### Overview of the minimum direct gap, electron affinity and ionisation energy of films that contain indium

For 8 films that contain indium, I calculated the minimum direct gap, electron affinity and ionisation energy with HSE06@PBE as implemented in GPAW 26.7.0. The results are collected in the following table. Prior to these calculations, the crystal structures were relaxed with PBE.

| crystal | crystal structure | film | minimum direct gap (eV) | electron affinity (eV) | ionisation energy (eV) |
|---|---|---|---|---|---|
| YInN2(100) | P4/nmm | 6.9 Å | 1.109 | 3.5 | 4.6 |
| GaIn2P3(100) | I-4m2 | 4.1 Å | 2.240 | 3.6 | 5.8 |
| AlGa2In3As3P3(10-10) | P31m | 12.3 Å | 1.600 | 3.7 | 5.3 |
| Al2GaInP4(010) | Cm | 7.9 Å | 2.395 | 3.9 | 6.0 |
| In2SbAs(110) | – | 9 Å, As at the surface | 0.948 | 4.0 | 5.0 |
| Al2GaInN4(11-20) | P3m1 | 4.9 Å | 2.079 | 4.1 | 6.1 |
| InAlN2(11-20) | P3m1 | 10.0 Å | 1.957 | 4.1 | 6.0 |
| In2Se3(100) | Imm2 | 8.3 Å | 2.412 | 4.2 | 6.6 |

The smallest minimum direct gap in this set is that of In2SbAs(110) (0.948 eV), and the largest is that of In2Se3(100) (2.412 eV). As a rule, though with some exceptions, I find a higher ionisation energy for crystals whose minimum direct gap is larger. This does not hold for GaIn2P3(100) and InAlN2(11-20). Although the minimum direct gap of GaIn2P3(100) is larger (2.240 eV compared with 1.957 eV), its ionisation energy of 5.8 eV is lower than the 6.0 eV of InAlN2(11-20).